**Results table: shear modulus, longitudinal speed of sound and bulk modulus of crystals of four elements**

Below are 15 crystals of four elements with their shear modulus, longitudinal speed of sound and bulk modulus, as calculated using SevenNet with SevenNet-0. Unlike the other columns, the mean atomic mass is taken from the formula rather than calculated.

| crystal | structure | mean atomic mass (u) | shear modulus (GPa) | longitudinal speed of sound (km/s) | bulk modulus (GPa) |
|---|---|---|---|---|---|
| NaLiSc2F8 | P2/m | 23 | 15.65 | 5.09 | 59.4 |
| MgZn2CdSe4 | Cm | 73 | 18.02 | 3.99 | 50.0 |
| MgCdSi2As4 | I-4 | 62 | 19.74 | 4.54 | 59.3 |
| Al2CuPSe2 | I-4m2 | 51 | 24.12 | 5.10 | 69.6 |
| Ti4Ni3PtGe4 | P-43m | 71 | 31.23 | 4.91 | 137.3 |
| TaAlCoIr | P4mm | 115 | 42.51 | 5.02 | 292.5 |
| GaAgSn2O6 | R3 | 51 | 46.69 | 5.40 | 138.8 |
| Sc2TiSiO7 | Cm | 25 | 53.79 | 7.87 | 134.1 |
| TaMnMoP3 | R3 | 71 | 54.86 | 5.26 | 162.0 |
| MgGeSnO5 | Amm2 | 37 | 60.65 | 6.71 | 143.6 |
| MnFe2NiPt2 | P4/mmm | 103 | 66.79 | 5.31 | 298.9 |
| BaSrNb2O6 | P4/mmm | 51 | 69.53 | 6.60 | 168.8 |
| AlGaInN3 | Cc | 42 | 82.75 | 7.04 | 166.8 |
| Zn2SiSnO6 | P2_1/c | 37 | 93.86 | 7.20 | 197.9 |
| Hf2Ti3NbN6 | Cm | 56 | 101.60 | 6.83 | 276.8 |

The highest shear modulus in the table belongs to Hf2Ti3NbN6 (101.60 GPa), the lowest to NaLiSc2F8 (15.65 GPa). Longitudinal speed of sound and shear modulus tend to rise together here, with some exceptions. Against the tendency, Sc2TiSiO7 shows a higher longitudinal speed of sound than BaSrNb2O6 (7.87 km/s vs. 6.60 km/s), while its shear modulus is lower (53.79 GPa vs. 69.53 GPa). For MgGeSnO5 and Hf2Ti3NbN6, longitudinal speed of sound is almost identical at 6.71 km/s and 6.83 km/s, whereas shear modulus differs clearly, at 60.65 GPa and 101.60 GPa.

These results say nothing about whether each crystal can be made. Several of the candidates exist only on paper.